## Computed change in volume per atom and density of states near the Fermi level across point defects in crystals that contain sulfur

Collected here are the change in volume per atom and density of states near the Fermi level of 17 point defects in crystals that contain sulfur, as obtained from PBE+D3(BJ) calculations in VASP 6.6.1.

| crystal | crystal structure | defect | change in volume (%) | DOS within 0.4 eV of the Fermi level (states/eV per atom) |
|---|---|---|---|---|
| Pt2TeSe2S | Pm | 12.5% Bi | 1.86 | 0.274 |
| TaWS4 | P-6m2 | Br-doped, cell of 24 atoms | 1.42 | 0.245 |
| VWS4 | P-6m2 | 25% As | 1.66 | 0.429 |
| NbS2 | CdI2 type | P-doped, +1% biaxial strain in the (0001) plane, cell of 27 atoms | -0.72 | 0.511 |
| ZrNbTeS3 | P3m1 | Al-doped, cell of 24 atoms | 2.10 | 0.481 |
| NbMoSe3S | P3m1 | I-doped, cell of 24 atoms | 0.62 | 0.353 |
| TiMoS4 | P-6m2 | In-doped, cell of 24 atoms | 3.89 | 0.565 |
| NbWS4 | R3m | Ta-doped, cell of 24 atoms | 0.16 | 0.347 |
| PtTeS | P3m1 | P-doped, cell of 27 atoms | -0.30 | 0.264 |
| Pt3Se5S | P3m1 | 5% Cl | 0.49 | 0.285 |
| VWTe2S2 | P-6m2 | 25% Sb | -0.82 | 0.411 |
| TiMoSeS3 | P3m1 | Bi-doped, cell of 24 atoms | 3.86 | 0.308 |
| TaMoTe2S2 | P-6m2 | I-doped, cell of 24 atoms | 2.18 | 0.485 |
| GaAgSO | Pmm2 | 12.5% Cl | 1.43 | 0.081 |
| Nb2W2Se7S | Pm | 14.3% Sb | 1.29 | 0.356 |
| ZrTiSe2S2 | P-3m1 | 12.5% P | -1.49 | 0.228 |
| VBiS4 | P-6m2 | Cd-doped, cell of 24 atoms | -5.09 | 0.751 |

Here, change in volume per atom and density of states near the Fermi level vary without any clear connection between them.